We calculated the elastic constant C12 and longitudinal speed of sound of 10 crystals that contain potassium with SevenNet-l3i5, using SevenNet 0.13.0. The table collects the results.

```
crystal	C12 (GPa)	longitudinal speed of sound (km/s)
KHgCl3 (cubic perovskite)	18.8	3.249
KLaHf2O6 (P4/mmm)	72.3	6.160
KBe2BH2O3 (R32)	65.2	7.722
RbKMg2F6 (Fm-3m)	39.0	5.878
KInSe2 (R-3m)	29.6	3.419
KCuCl2 (P4/mmm)	27.0	3.815
KNa2AsO4 (I-42m)	23.2	4.721
K2Na2I2O (I4/mmm)	5.4	3.025
KBe2BCl2O3 (R32)	42.3	6.553
KNaNb2O6 (R3)	76.9	5.699
```

The longitudinal speed of sound ranges from 3.025 km/s for K2Na2I2O up to 7.722 km/s for KBe2BH2O3. Crystals with a higher longitudinal speed of sound mostly have a higher elastic constant C12 too. Compare KBe2BCl2O3 and KNaNb2O6. The longitudinal speed of sound of KBe2BCl2O3 is higher, 6.553 km/s against 5.699 km/s, but its elastic constant C12 is lower: 42.3 GPa against 76.9 GPa. Compare KNa2AsO4 with KInSe2 as well. The longitudinal speed of sound is higher for KNa2AsO4 (4.721 km/s) than for KInSe2 (3.419 km/s), and still the elastic constant C12 of KNa2AsO4 is lower: 23.2 GPa against 29.6 GPa. Split the table: 6 crystals contain oxygen. Their mean longitudinal speed of sound is 5.647 km/s, against 4.090 km/s for the rest.